**Calculated electron affinity, mean nearest-neighbour distance, surface energy and band gap of films that contain oxygen**

All values below come from HSE06 calculations in the unnamed code and give the electron affinity, mean nearest-neighbour distance, surface energy and band gap of 6 films that contain oxygen.

| crystal | crystal structure | film | electron affinity (eV) | mean nearest-neighbour distance (Å) | surface energy (J/m²) | band gap (eV) |
|---|---|---|---|---|---|---|
| RbReO4(001) | I4_1/a | 16.2 Å | 2.74 | 1.928 | 0.13 | 6.0 |
| Li3AlGa2O6(010) | Cm | 13.8 Å | 3.62 | 1.783 | 0.76 | 3.3 |
| Mg2ZnCdO4(11-20) | P3m1 | 6.7 Å | 3.41 | 1.936 | 1.03 | 3.0 |
| ThZrTiO6(010) | Cm | 5.8 Å | 1.99 | 1.941 | 1.03 | 5.0 |
| SrSnO3(001) | Pnma | 5.7 Å | 2.47 | 2.072 | 1.07 | 3.5 |
| SnO2(101) | rutile | 5.3 Å | 5.95 | 1.986 | 1.51 | 2.4 |

Crystals with a larger band gap tend to have a smaller electron affinity. Compare RbReO4(001) with ThZrTiO6(010): the band gap of RbReO4(001) is larger at 6.0 eV (against 5.0 eV), but its electron affinity of 2.74 eV is larger than the 1.99 eV of ThZrTiO6(010). The electron affinity ranges from 1.99 eV for ThZrTiO6(010) to 5.95 eV for SnO2(101).